Calculated values of band gap and formation energy for crystals that contain calcium

Using VASP with PBEsol, the band gap and formation energy were calculated for 8 crystals that contain calcium, and the table below presents them side by side. Mean atomic mass is included for comparison, but it comes from the formula and not from the calculations. It is worth remembering that PBEsol usually gives band gaps that are smaller than those measured.

\begin{tabular}{lrrrr}
\hline
crystal & structure & band gap (eV) & mean atomic mass (u) & formation energy (eV/atom) \\
\hline
BaCa2F6 & P-3m1 & 6.65 & 36.83 & -3.8840 \\
Ca3Ta4SnO14 & R-3m & 1.28 & 53.94 & -2.9277 \\
SrCaO2 & Pnma & 3.09 & 39.92 & -2.8437 \\
Ca4Zr3HfS12 & Pm & 0.43 & 49.86 & -1.8075 \\
CaMnPBr & P4/mmm & 0.00 & 51.47 & -0.6331 \\
Ca2As5P & Cm & 0.00 & 60.72 & -0.5824 \\
Ca3Au8 & Im-3m & 0.00 & 154.18 & -0.4971 \\
CaAg5 & P6/mmm & 0.00 & 96.57 & -0.1566 \\
\hline
\end{tabular}

Crystals with a larger band gap tend to have a lower formation energy, although this is a tendency rather than a strict rule. A counterexample is provided by SrCaO2, whose band gap of 3.09 eV is larger than the 1.28 eV of Ca3Ta4SnO14, while its formation energy (-2.8437 eV/atom) is nevertheless higher than the -2.9277 eV/atom of Ca3Ta4SnO14. The two ends of the table in formation energy are CaAg5, with -0.1566 eV/atom, and BaCa2F6, with -3.8840 eV/atom, the former having the highest formation energy and the latter the lowest formation energy.